**Table: electron affinity, band gap and ionisation energy of films that contain tellurium**

Below are the electron affinity, band gap and ionisation energy of 13 films that contain tellurium. All values come from PBEsol calculations run in CP2K 2026.2. All structures had previously been relaxed with r2SCAN.

<table>
<tr><th>crystal</th><th>crystal structure</th><th>film</th><th>electron affinity (eV)</th><th>band gap (eV)</th><th>ionisation energy (eV)</th></tr>
<tr><td>HfTe2(001)</td><td>Fd-3m</td><td>5.6 Å</td><td>4.63</td><td>0.462</td><td>5.096</td></tr>
<tr><td>SnPbTeSe(11-20)</td><td>R3m</td><td>6.6 Å</td><td>4.06</td><td>0.481</td><td>4.537</td></tr>
<tr><td>BaMo3Te3(0001)</td><td>P6_3/m</td><td>4.6 Å</td><td>3.82</td><td>0.850</td><td>4.673</td></tr>
<tr><td>Pb6Te5Se(10-10)</td><td>P-3m1</td><td>11.7 Å</td><td>4.12</td><td>0.461</td><td>4.584</td></tr>
<tr><td>Ge2Sb2Te5(010)</td><td>Cm</td><td>12.0 Å</td><td>4.15</td><td>0.509</td><td>4.664</td></tr>
<tr><td>ZnCd2Hg3Te3S3(010)</td><td>Cm</td><td>6.5 Å</td><td>4.35</td><td>0.960</td><td>5.309</td></tr>
<tr><td>Bi2TeO2(101)</td><td>I4/mmm</td><td>3.8 Å</td><td>3.66</td><td>0.964</td><td>4.620</td></tr>
<tr><td>MgCdTe2(11-20)</td><td>R3m</td><td>4.6 Å</td><td>3.23</td><td>2.501</td><td>5.735</td></tr>
<tr><td>Zn3TeSeS(100)</td><td>Imm2</td><td>6.1 Å</td><td>3.79</td><td>1.439</td><td>5.230</td></tr>
<tr><td>CdPb4Te5(110)</td><td>I4/m</td><td>21.2 Å</td><td>4.08</td><td>0.448</td><td>4.530</td></tr>
<tr><td>BaTeO3(001)</td><td>P2_1/m</td><td>13.5 Å</td><td>2.48</td><td>2.570</td><td>5.049</td></tr>
<tr><td>MgZnTe2(11-20)</td><td>P3m1</td><td>6.6 Å</td><td>3.33</td><td>2.286</td><td>5.613</td></tr>
<tr><td>CdTe(10-10)</td><td>wurtzite</td><td>15.9 Å</td><td>4.19</td><td>1.065</td><td>5.254</td></tr>
</table>

In general, a higher ionisation energy goes with a larger band gap in this table. The tendency does not hold for HfTe2(001) and Bi2TeO2(101). Although HfTe2(001) has a higher ionisation energy (5.096 eV against 4.620 eV), its band gap is smaller (0.462 eV against 0.964 eV).

Of the crystals listed, 3 contain lead. Their mean ionisation energy is 4.550 eV, while the others average 5.124 eV. At 5.735 eV, the ionisation energy of MgCdTe2(11-20) is the highest in the set. The ionisation energy of CdPb4Te5(110), 4.530 eV, is the lowest.